Using the unnamed code at the r2SCAN+D3(BJ)-ATM level, we calculated the maximum shift of a host atom and outward shift of the neighbours of 12 oxygen vacancies. The results are tabulated below.

```
crystal	crystal structure	defect	max. shift of a host atom (Å)	mean outward shift of neighbours (Å)
Ca2VO3	C2/m	O vacancy (next to 3 Ca and 3 V), cell of 47 atoms	0.059	-0.004
ZrO2	P2_1/c	O vacancy (4-fold site), cell of 23 atoms	0.060	0.002
ThHf2O6	P-31m	O vacancy, cell of 26 atoms	0.074	0.014
Ba2ZrTiO6	P4mm	O vacancy (next to 2 Zr), cell of 39 atoms	0.084	0.029
Al2O3	C2/m	O vacancy (site 2 of 3), cell of 29 atoms	0.142	-0.072
InHO2	Pmn2_1	O vacancy (site 2 of 2), cell of 31 atoms	0.149	0.043
CaRu2O6	P-31m	O vacancy, cell of 26 atoms	0.164	-0.065
Ba2CuO2F	R-3m	O vacancy, cell of 41 atoms	0.171	-0.114
Mg2BiSb3O12	Cmm2	O vacancy (site 2 of 6), cell of 35 atoms	0.262	0.019
BaTiO3	P4mm	O vacancy (1-fold site), cell of 39 atoms	0.263	0.263
LiRuBi2O6	P2_1/c	O vacancy (4-fold site), cell of 39 atoms	0.300	0.072
GeO2	P3_221	O vacancy, cell of 26 atoms	0.342	-0.264
```

At 0.342 Å, the maximum shift of a host atom of the O vacancy in GeO2 is the largest in the set. At the other end, the O vacancy in Ca2VO3 has a maximum shift of a host atom of 0.059 Å. No clear trend links the maximum shift of a host atom to the outward shift of the neighbours across this set. The O vacancy in Mg2BiSb3O12 and the O vacancy in BaTiO3 have almost the same maximum shift of a host atom (0.262 Å and 0.263 Å) but clearly different values of outward shift of the neighbours (0.019 Å and 0.263 Å).